Computed values of volume per atom, minimum optical phonon frequency and maximum zone-centre phonon frequency without LO shift for crystals that contain cobalt

Calculations with SevenNet-l3i5, run in SevenNet 0.13.0, provide the volume per atom, minimum optical phonon frequency and maximum zone-centre phonon frequency without LO shift of the 13 crystals that contain cobalt listed below. The mean atomic mass is obtained from the formula, not from the computational results.

\begin{tabular}{lrrrrr}
\hline
crystal & structure & mean atomic mass (u) & volume per atom (Å³) & min. optical phonon at Γ (cm⁻¹) & max. phonon at Γ, no LO shift (cm⁻¹) \\
\hline
Co3Ni3Cu2 & P-4m2 & 60 & 11.12 & 137 & 282.57 \\
Al2Co2Cu & I4/mmm & 47 & 12.39 & 128 & 340.23 \\
CoNiSiGe & P2\_1/m & 55 & 12.76 & 113 & 368.21 \\
CoNi2Ru & Cc & 69 & 11.55 & 101 & 310.45 \\
MnCoRu2Ge2 & P3m1 & 77 & 13.22 & 71 & 247.00 \\
Al8CoNi3 & P4/mmm & 38 & 15.06 & 69 & 333.09 \\
Mn2Co4HgGe & R-3m & 77 & 12.53 & 63 & 284.86 \\
CoPdF4 & Cmmm & 40 & 13.07 & 58 & 462.10 \\
FeCoSn2 & P6/mmm & 88 & 17.59 & 45 & 236.16 \\
CoPt3Ge4 & Pm & 117 & 15.92 & 43 & 244.12 \\
InCoAu2Bi & P3m1 & 155 & 22.88 & 33 & 196.75 \\
Sc2Zn4CoPb4 & Pmm2 & 113 & 21.09 & 26 & 220.38 \\
VAlCo2 & Heusler & 49 & 11.92 & -68 & 240.70 \\
\hline
\end{tabular}

A higher maximum zone-centre phonon frequency without LO shift is usually accompanied by a higher minimum optical phonon frequency in this table. Not every crystal fits. CoPdF4 has a higher maximum zone-centre phonon frequency without LO shift than Co3Ni3Cu2 (462.10 cm⁻¹ against 282.57 cm⁻¹), but a lower minimum optical phonon frequency (58 cm⁻¹ against 137 cm⁻¹). Although the maximum zone-centre phonon frequency without LO shift of CoPt3Ge4 (244.12 cm⁻¹) is close to that of VAlCo2 (240.70 cm⁻¹), the two differ markedly in minimum optical phonon frequency, with 43 cm⁻¹ and -68 cm⁻¹. A mean minimum optical phonon frequency of 105 cm⁻¹ is found for the 4 entries that contain nickel, against 44 cm⁻¹ for the rest of the table. In the table of phonon frequencies, a negative value denotes an imaginary frequency, which indicates that the structure is not stable in the form given.